# Table of electron affinity, minimum direct gap, mean nearest-neighbour distance and ionisation energy for sheets that contain sulfur

For 9 sheets that contain sulfur, the table reports the electron affinity, minimum direct gap, mean nearest-neighbour distance and ionisation energy as calculated with rev-vdW-DF2 in Quantum ESPRESSO 7.5.

```
crystal            form  electron affinity (eV)  minimum direct gap (eV)  mean nearest-neighbour distance (Å)  ionisation energy (eV)
Bi2S3          3 layers                   5.566                      0.7                                 2.79                     6.2
ZrHfSe3S   single layer                   5.360                      0.6                                 2.62                     5.9
HfS2           2 layers                   6.092                      1.2                                 2.57                     6.8
Zr2Hf3S10  single layer                   5.413                      1.2                                 2.55                     6.6
Hf3TiS8        2 layers                   5.693                      0.7                                 2.49                     6.4
PtSeS          2 layers                   4.942                      1.0                                 2.44                     5.5
PtSnS4     single layer                   5.092                      1.7                                 2.44                     6.3
MoS2           3 layers                   4.534                      1.7                                 2.41                     5.6
PdS2           2 layers                   4.714                      1.3                                 2.19                     5.4
```

At 6.092 eV, the electron affinity of HfS2 is the largest in the table. The smallest electron affinity belongs to MoS2, with 4.534 eV. Crystals with a higher ionisation energy tend to have a larger electron affinity as well, though not in every case. Against the trend, the electron affinity of Zr2Hf3S10 is smaller than that of Bi2S3, 5.413 eV against 5.566 eV, although its ionisation energy is higher, 6.6 eV against 6.2 eV.